For 8 films that contain lithium I have computed the minimum direct gap and electron affinity with PBE+D3(BJ), using GPAW. The results are collected in the table below. Before these calculations, I relaxed the structures with a different method, PBEsol.

| crystal | crystal structure | film | minimum direct gap (eV) | electron affinity (eV) |
|---|---|---|---|---|
| LiSbS2(001) | C2/c | 8.2 Å | 0.449 | 3.9 |
| LiGaS2(10-10) | P-3m1 | 18.3 Å | 1.566 | 4.8 |
| Li2HCl(10-10) | R-3m | 4.8 Å | 3.933 | 1.5 |
| Na4Li2S3(111) | – | 11 Å, Li at the surface | 2.790 | 2.4 |
| Li3AlGa2O6(010) | C2/m | 8.6 Å | 2.698 | 3.0 |
| LiSbTe2(11-20) | R-3m | 8.5 Å | 1.026 | 3.8 |
| LiF(001) | rock salt | 16.0 Å | 6.941 | 0.8 |
| LiInTe2(11-20) | P3m1 | 4.5 Å | 2.198 | 3.6 |

There is a tendency, though not a strict one, for the electron affinity to decrease as the minimum direct gap increases. Consider LiGaS2(10-10) and LiSbS2(001). The minimum direct gap is 1.566 eV for LiGaS2(10-10) and 0.449 eV for LiSbS2(001), so LiGaS2(10-10) has the larger minimum direct gap. Its electron affinity, however, is larger: 4.8 eV, as against 3.9 eV. Of the crystals in the table, LiF(001) has the largest minimum direct gap, 6.941 eV, and LiSbS2(001) the smallest, 0.449 eV.